The table below lists the refractive index at 193 nm, refractive index at 589 nm, extinction coefficient at 589 nm and onset of strong absorption of 6 crystals that contain magnesium, as calculated with r2SCAN (shifted to the evGW@r2SCAN gap) in VASP 6.6.1.

```
crystal,structure,refractive index at 193 nm,refractive index at 589 nm,extinction coefficient at 589 nm,onset of absorption above 10 per μm (eV)
Mg3ZnSe2S2,Pm,2.790,2.052,0.000,5.47
Mg3ZnSe2S2,Cmm2,2.814,2.054,0.000,5.41
MgBe3Ge4P8,C2,2.119,3.297,0.005,3.06
Mg3BeGe4P8,C2,2.200,3.162,0.001,3.00
MgGeP2,I-42d,1.977,3.184,0.000,2.95
MgBeGe2P4,I-4,2.011,3.286,0.004,2.88
```

No crystal in the table exceeds Mg3ZnSe2S2 (Pm) in onset of strong absorption, which reaches 5.47 eV there, and none falls below MgBeGe2P4, at 2.88 eV. There is a tendency for onset of strong absorption and refractive index at 193 nm to go together: a higher onset of strong absorption generally comes with a higher refractive index at 193 nm. Not every pair fits, however. For Mg3ZnSe2S2 (Pm) and Mg3ZnSe2S2 (Cmm2) the onset of strong absorption is 5.47 eV and 5.41 eV, and the refractive index at 193 nm is 2.790 and 2.814, so the higher onset of strong absorption here goes with the lower refractive index at 193 nm.